### Results for films that contain lutetium: minimum direct gap, surface energy, ionisation energy and electron affinity

Below are minimum direct gap, surface energy, ionisation energy and electron affinity for 6 films that contain lutetium, as obtained from calculations with PBE in VASP.

```
crystal,crystal structure,film,minimum direct gap (eV),surface energy (J/m²),ionisation energy (eV),electron affinity (eV)
LuScO3(001),C2/m,5.9 Å,3.718,0.88,5.974,2.256
NaLuO2(001),I4_1/amd,5.0 Å,2.798,0.85,4.576,1.778
La2LuYO6(010),Cm,7.6 Å,2.805,0.95,4.169,1.364
LuF3(11-20),P-3m1,5.8 Å,6.592,0.45,8.279,1.687
LuNbO4(001),P2/c,5.2 Å,3.895,0.77,7.368,3.473
KLuS2(11-20),R-3m,8.0 Å,2.633,0.60,4.726,2.092
```

The largest minimum direct gap in the table belongs to LuF3(11-20) (6.592 eV), the smallest to KLuS2(11-20) (2.633 eV). Where the minimum direct gap is larger, the ionisation energy is usually higher too. The tendency does not hold for La2LuYO6(010) compared with KLuS2(11-20). With minimum direct gap values of 2.805 eV and 2.633 eV, their ionisation energies are 4.169 eV and 4.726 eV, so the ionisation energy of La2LuYO6(010) is lower.